**Calculated minimum direct gap, mean nearest-neighbour distance and formation energy of crystals that contain antimony**

The minimum direct gap, mean nearest-neighbour distance and formation energy of 11 crystals that contain antimony are listed in the table below. All values were calculated at the PBE+D3(BJ) level with VASP.

```
crystal            minimum direct gap (eV)  mean nearest-neighbour distance (Å)  formation energy (eV/atom)
BiSb3S6 (R3m)                        0.280                                 2.72                     −0.3674
SbAsSe3 (Pnma)                       0.459                                 2.57                     −0.1765
NbSbCl8 (Cmmm)                       0.837                                 2.39                     −1.0308
ZrSb2H2O6 (P-3m1)                    3.077                                 1.83                     −1.3814
Sb4Se3SI4 (Pm)                       1.387                                 2.79                     −0.4910
BiSbI6 (R3)                          2.138                                 3.04                     −0.7276
Sb4Se3S3 (Pmc2_1)                    0.943                                 2.62                     −0.3215
MgSbSe3 (R-3)                        1.066                                 2.56                     −0.4758
B2SbN3 (P-6m2)                       0.304                                 1.72                      0.0329
Al3SbAsP (P3m1)                      0.689                                 2.45                     −0.2962
SbI3 (P-31m)                         1.737                                 3.03                     −0.6651
```

- The highest formation energy in the table is found for B2SbN3 (0.0329 eV/atom), and the lowest for ZrSb2H2O6 (−1.3814 eV/atom).
- A larger minimum direct gap is generally accompanied by a lower formation energy, although the trend is not strict.
- Contrary to this tendency, Sb4Se3SI4 has a larger minimum direct gap than NbSbCl8 (1.387 eV against 0.837 eV), while its formation energy is higher (−0.4910 eV/atom against −1.0308 eV/atom).

These calculations do not reveal whether each of the crystals can be produced. Several of them have so far been described only on paper.